We calculated the maximum shift of a host atom and outward shift of the neighbours of 9 germanium vacancies. The method was PBEsol, and the program was the unnamed code. The results fill the table below.

```
crystal,crystal structure,defect,max. shift of a host atom (Å),mean outward shift of neighbours (Å)
Si3Ge,P3m1,"Ge vacancy (site 4 of 4), cell of 47 atoms",0.55,-0.50
Si3Ge2SnC2,P3m1,"Ge vacancy (site 2 of 2), cell of 31 atoms",0.54,-0.46
SiGe2C,P3m1,"Ge vacancy (next to 3 Ge and 1 Si), cell of 31 atoms",0.49,-0.45
Si5Ge6Sn,P3m1,"Ge vacancy (site 5 of 6), cell of 47 atoms",0.52,-0.44
Ge,diamond,"Ge vacancy, cell of 31 atoms",0.42,-0.42
Si3Ge4Sn,I2_12_12_1,"Ge vacancy (next to 2 Si and 2 Sn), cell of 31 atoms",0.62,-0.41
GeBi2Te4,–,"Ge vacancy, sheet, cell of 27 atoms",0.35,-0.09
PdPt3Si3Ge,Pm,"Ge vacancy, cell of 31 atoms",0.16,-0.05
SiGe5N8,Pm,"Ge vacancy (site 4 of 5), cell of 27 atoms",0.29,-0.02
```

The outward shift of the neighbours ranges from −0.50 Å for the Ge vacancy in Si3Ge up to −0.02 Å for the Ge vacancy in SiGe5N8. As a rule, the outward shift of the neighbours goes down as the maximum shift of a host atom goes up. It is a tendency, not a law. Not every crystal fits. The Ge vacancy in Si3Ge4Sn has a larger maximum shift of a host atom than the Ge vacancy in SiGe2C, 0.62 Å against 0.49 Å. Yet its outward shift of the neighbours is larger, −0.41 Å against −0.45 Å. 3 crystals in the table contain tin. Their mean outward shift of the neighbours is −0.44 Å. For the rest, it is −0.26 Å.